Nitrogen-doped crystals that contain oxygen: gap between filled and empty levels and maximum atomic spin moment

The following table gives calculated values of gap between filled and empty levels and maximum atomic spin moment for 7 nitrogen-doped crystals that contain oxygen. All calculations used PBE+D3 and were run in CP2K 2026.2. These calculations start from structures relaxed with PBEsol.

\begin{tabular}{lrrrr}
\hline
crystal & crystal structure & defect & gap between filled and empty levels (eV) & max. spin moment of an atom (μB) \\
\hline
Mg4ZnO5 & Immm & N-doped, cell of 50 atoms & 0.21 & 0.6 \\
Mg3Zn2HgO6 & C2 & N-doped, cell of 36 atoms & 0.39 & 0.7 \\
Al2GaInO6 & Cm & N-doped, cell of 30 atoms & 0.62 & 0.7 \\
GeO2 & P4\_2/mnm & N-doped, cell of 24 atoms & 0.91 & 0.9 \\
AlGaO3 & R32 & N-doped, cell of 40 atoms & 1.02 & 0.8 \\
SnSiO4 & P2\_1 & N-doped, cell of 24 atoms & 1.16 & 0.9 \\
Al2O3 & C2/m & N-doped, cell of 30 atoms & 1.78 & 0.9 \\
\hline
\end{tabular}

Reading down the gap between filled and empty levels column, the largest value is that of N-doped Al2O3, 1.78 eV, and the smallest value is that of N-doped Mg4ZnO5, 0.21 eV. The gap between filled and empty levels and the maximum atomic spin moment tend to rise together: where the gap between filled and empty levels is larger, the maximum atomic spin moment is usually larger too.

An exception: N-doped AlGaO3 has a larger gap between filled and empty levels than N-doped GeO2 (1.02 eV and 0.91 eV), but the maximum atomic spin moment of N-doped AlGaO3, 0.8 μB, is smaller than that of N-doped GeO2, 0.9 μB. Of the crystals in the table, 3 contain aluminium. Their mean gap between filled and empty levels is 1.14 eV, against 0.67 eV for the others.